Crystals that contain indium: band gaps

For 12 crystals that contain indium, the table gives band gaps as calculated with HSE06 in PySCF. All structures had first been relaxed, using r2SCAN. Mean atomic masses are taken from the formulas, not from the calculations.

| crystal | mean atomic mass (u) | band gap (eV) |
|---|---|---|
| In4BiSb3 (P-43m) | 129.19 | 0.00 |
| In3SbAs2 (I-4m2) | 102.68 | 0.00 |
| Ga2In2Sb3As (Pm) | 101.16 | 0.00 |
| InSe (I4/mcm) | 96.90 | 0.30 |
| In4As3P (Amm2) | 89.38 | 0.35 |
| In2AsP (Pmn2_1) | 83.88 | 0.64 |
| In2AsP (P3m1) | 83.88 | 0.61 |
| AlInAs2 (P3m1) | 72.91 | 1.18 |
| InN (rock salt) | 64.41 | 0.69 |
| GaInN2 (P3m1) | 53.14 | 1.23 |
| LiInSi (half-Heusler) | 49.95 | 0.66 |
| AlInCu2O4 (P2/m) | 41.61 | 2.10 |

- Crystals with a higher mean atomic mass mostly have a smaller band gap.
- Compare AlInAs2 with LiInSi: mean atomic mass 72.91 u against 49.95 u, band gap 1.18 eV against 0.66 eV. The mean atomic mass of AlInAs2 is higher, and still its band gap is larger.
- The 3 crystals that contain antimony have a mean band gap of 0.00 eV, the others one of 0.86 eV.